For 10 crystals that contain oxygen, the density, minimum direct gap and effective hole mass given below were obtained from r2SCAN calculations carried out in the unnamed code.

| crystal | density (g/cm³) | minimum direct gap (eV) | hole mass (mₑ) |
|---|---|---|---|
| SrPbO3 (I4/mcm) | 7.71 | 0.4 | 0.6 |
| Zr3HfO8 (R-3m) | 7.34 | 4.2 | 0.7 |
| TaNbH2O6 (R3) | 6.88 | 3.3 | 1.0 |
| ThZrTiO6 (Cm) | 6.23 | 3.8 | 1.6 |
| TaAgO3 (cubic perovskite) | 9.02 | 2.7 | 1.6 |
| Li2TaNbO6 (R3) | 6.05 | 4.1 | 1.9 |
| Y3NbO7 (Cmcm) | 5.46 | 3.4 | 2.0 |
| La3NbO7 (Cmcm) | 6.27 | 3.5 | 2.1 |
| La2ZrPbO6 (R32) | 6.38 | 2.1 | 2.2 |
| CaZnC2O6 (R-3) | 3.50 | 5.7 | 2.3 |

A larger effective hole mass is, for most entries, accompanied by a lower density. One exception concerns La2ZrPbO6 and Li2TaNbO6. The effective hole mass is larger for La2ZrPbO6 (2.2 mₑ) than for Li2TaNbO6 (1.9 mₑ), whereas the density is higher for La2ZrPbO6 (6.38 g/cm³) than for Li2TaNbO6 (6.05 g/cm³). No crystal in the table exceeds the effective hole mass of CaZnC2O6 (2.3 mₑ), and none falls below that of SrPbO3 (0.6 mₑ).